# Calculated surface energy and mean nearest-neighbour distance of films that contain gold

The table below lists the surface energy and mean nearest-neighbour distance of 9 films that contain gold, all calculated with PET-OMat-S in UPET 0.3.1.

<table>
<tr><th>crystal</th><th>crystal structure</th><th>film</th><th>surface energy (J/m²)</th><th>mean nearest-neighbour distance (Å)</th></tr>
<tr><td>In2Au(100)</td><td>P4/nmm</td><td>5.3 Å</td><td>0.5</td><td>2.998</td></tr>
<tr><td>Hf2Au(001)</td><td>I4/mmm</td><td>5.8 Å</td><td>2.4</td><td>2.915</td></tr>
<tr><td>Ag8Au(110)</td><td>I4/mmm</td><td>12.2 Å</td><td>0.8</td><td>2.914</td></tr>
<tr><td>BaAu2Sn2(100)</td><td>P4/nmm</td><td>4.8 Å</td><td>0.5</td><td>2.892</td></tr>
<tr><td>AgAu3(010)</td><td>C2/m</td><td>4.3 Å</td><td>0.9</td><td>2.833</td></tr>
<tr><td>FeAuTe2(10-10)</td><td>P-3m1</td><td>10.7 Å</td><td>0.3</td><td>2.698</td></tr>
<tr><td>Ga2Au(110)</td><td>antifluorite</td><td>4.4 Å</td><td>0.6</td><td>2.641</td></tr>
<tr><td>CuAuSn2(11-20)</td><td>P-3m1</td><td>4.3 Å</td><td>0.6</td><td>2.627</td></tr>
<tr><td>Mn2NiAu(110)</td><td>P4/mmm</td><td>4.2 Å</td><td>1.4</td><td>2.523</td></tr>
</table>

The mean nearest-neighbour distance spans a range from 2.523 Å for Mn2NiAu(110) up to 2.998 Å for In2Au(100). The surface energy and the mean nearest-neighbour distance do not appear to be related in any clear way for these crystals.